Calculated lattice parameter a, isotopically pure lattice thermal conductivity at 300 K and elastic constant C13 of crystals of space group P-4m2

For 15 crystals of space group P-4m2, the lattice parameter a, isotopically pure lattice thermal conductivity at 300 K and elastic constant C13 were calculated with PET-OMAD-S, using UPET. The results are given in the table below.

| crystal | a (Å) | lattice thermal conductivity at 300 K, single isotopes (W/(m K)) | C13 (GPa) |
|---|---|---|---|
| Mg3HgS4 | 4.050 | 3.44 | 50.4 |
| Be4Te3Se | 3.891 | 66.84 | 42.6 |
| AlGa2InP4 | 3.921 | 29.70 | 58.3 |
| CuInS2 | 3.910 | 8.68 | 62.8 |
| Al2Ga3InN6 | 3.206 | 65.31 | 141.3 |
| Al3InSb2As2 | 4.253 | 18.64 | 40.8 |
| AlBN2 | 2.795 | 112.37 | 169.8 |
| Cd3HgS4 | 4.132 | 2.80 | 53.9 |
| AlBAs2 | 3.648 | 78.79 | 63.2 |
| GaInN2 | 3.337 | 86.72 | 123.8 |
| GaInAs2 | 4.147 | 15.74 | 44.8 |
| GaAlN2 | 3.142 | 138.61 | 146.0 |
| Cd2TeS | 4.351 | 4.54 | 41.0 |
| In2AsP | 4.229 | 36.41 | 47.1 |
| AlGa2InAs4 | 4.077 | 14.31 | 47.8 |

Among these crystals, the isotopically pure lattice thermal conductivity at 300 K of GaAlN2 is the highest, at 138.61 W/(m K). That of Cd3HgS4 is the lowest, at 2.80 W/(m K). Crystals with a higher isotopically pure lattice thermal conductivity at 300 K tend to have a smaller lattice parameter a. The tendency does not hold for every pair. For Al3InSb2As2, the isotopically pure lattice thermal conductivity at 300 K is higher than for Mg3HgS4 (18.64 W/(m K) and 3.44 W/(m K)), but the lattice parameter a is larger (4.253 Å and 4.050 Å).

It should be borne in mind that such calculations do not establish whether every one of these crystals can be made. Some are known only on paper.